### Elastic constant C44, transverse speed of sound and maximum zone-centre phonon frequency without LO shift for crystals of space group P4/mmm that contain ruthenium: calculated values

The following table holds calculated values of the elastic constant C44, transverse speed of sound and maximum zone-centre phonon frequency without LO shift for 11 crystals of space group P4/mmm that contain ruthenium. The calculations were done with PET-OMAD-S in UPET.

```json
[
  {"crystal": "AlGaRu2", "C44 (GPa)": 118, "transverse speed of sound (km/s)": 3.184, "max. phonon at Γ, no LO shift (cm⁻¹)": 326},
  {"crystal": "NbAl2Ru3", "C44 (GPa)": 103, "transverse speed of sound (km/s)": 3.594, "max. phonon at Γ, no LO shift (cm⁻¹)": 376},
  {"crystal": "Al2CuRu", "C44 (GPa)": 102, "transverse speed of sound (km/s)": 3.504, "max. phonon at Γ, no LO shift (cm⁻¹)": 407},
  {"crystal": "Be2PtRu", "C44 (GPa)": 102, "transverse speed of sound (km/s)": 2.853, "max. phonon at Γ, no LO shift (cm⁻¹)": 498},
  {"crystal": "TiTa2Ru3", "C44 (GPa)": 88, "transverse speed of sound (km/s)": 2.356, "max. phonon at Γ, no LO shift (cm⁻¹)": 277},
  {"crystal": "Ti2NbRu3", "C44 (GPa)": 85, "transverse speed of sound (km/s)": 3.043, "max. phonon at Γ, no LO shift (cm⁻¹)": 338},
  {"crystal": "TiTa4Ru5", "C44 (GPa)": 83, "transverse speed of sound (km/s)": 2.318, "max. phonon at Γ, no LO shift (cm⁻¹)": 285},
  {"crystal": "Ti5Ru4W", "C44 (GPa)": 72, "transverse speed of sound (km/s)": 3.020, "max. phonon at Γ, no LO shift (cm⁻¹)": 371},
  {"crystal": "Ta2NbRu3", "C44 (GPa)": 68, "transverse speed of sound (km/s)": 2.217, "max. phonon at Γ, no LO shift (cm⁻¹)": 202},
  {"crystal": "TaNbRu2", "C44 (GPa)": 67, "transverse speed of sound (km/s)": 2.444, "max. phonon at Γ, no LO shift (cm⁻¹)": 215},
  {"crystal": "Ti2RuMo", "C44 (GPa)": 43, "transverse speed of sound (km/s)": 2.600, "max. phonon at Γ, no LO shift (cm⁻¹)": 318}
]
```

The highest elastic constant C44 in the table is found for AlGaRu2 (118 GPa), and the lowest for Ti2RuMo (43 GPa). The elastic constant C44 and the transverse speed of sound broadly rise together: the crystals with a higher elastic constant C44 mostly have a higher transverse speed of sound. This does not hold for TiTa2Ru3 and Ti5Ru4W. The elastic constant C44 of TiTa2Ru3 is higher (88 GPa against 72 GPa), but its transverse speed of sound is lower, at 2.356 km/s against 3.020 km/s. A mean elastic constant C44 of 108 GPa is found for the 3 crystals that contain aluminium, compared with 76 GPa for the rest.